### Crystals of three elements, computed band gap and volume per atom

The table lists the band gap and volume per atom of 8 crystals of three elements, calculated with vdW-DF-cx in SIESTA.

```
crystal  structure  band gap (eV)  volume per atom (Å³)
LuAlO3      I4/mcm           3.85                   9.9
HfTiH2          Pm           0.00                  11.1
NiCu6Pt      Fm-3m           0.00                  11.8
CaMgF4      P4/mmm           6.32                  12.0
NaNbO3        P4mm           1.52                  12.5
K3NbO8       I-42m           2.73                  15.1
Ag3SF2        Immm           0.00                  15.8
GeSnS4       P-3m1           0.36                  21.0
```

In this set, the band gap is no guide to the volume per atom.